# Crystals with the spinel structure compared by density and mean nearest-neighbour distance

Using UPET 0.3.1 at the PET-OMAD-S+D3(BJ) level, we computed the density and mean nearest-neighbour distance of 7 crystals with the spinel structure. The table collects these results. The column with the mean atomic mass comes straight from the formula, not from the calculations.

```
crystal   mean atomic mass (u)  density (g/cm³)  mean nearest-neighbour distance (Å)
CaAl2S4                   31.8            2.621                                2.454
Mg2SiSe4                  56.1            4.394                                2.395
ZnGa2S4                   47.6            4.435                                2.334
Mg2SiS4                   29.3            2.699                                2.253
Mg2SnO4                   33.0            4.954                                1.994
MgAl2O4                   20.3            3.605                                1.917
Mg2SiO4                   20.1            3.604                                1.776
```

In most cases, the crystal with the larger mean nearest-neighbour distance also has the higher mean atomic mass. Compare CaAl2S4 with ZnGa2S4. Although CaAl2S4 has the larger mean nearest-neighbour distance of the two (2.454 Å against 2.334 Å), its mean atomic mass of 31.8 u is lower than the 47.6 u of ZnGa2S4. Of the crystals in the table, CaAl2S4 has the largest mean nearest-neighbour distance, 2.454 Å, and Mg2SiO4 has the smallest, 1.776 Å. Consider Mg2SiO4 1.776 Å, Mg2SiS4 2.253 Å, Mg2SiSe4 2.395 Å. Only one element changes, down a group, and the mean nearest-neighbour distance goes up at every step.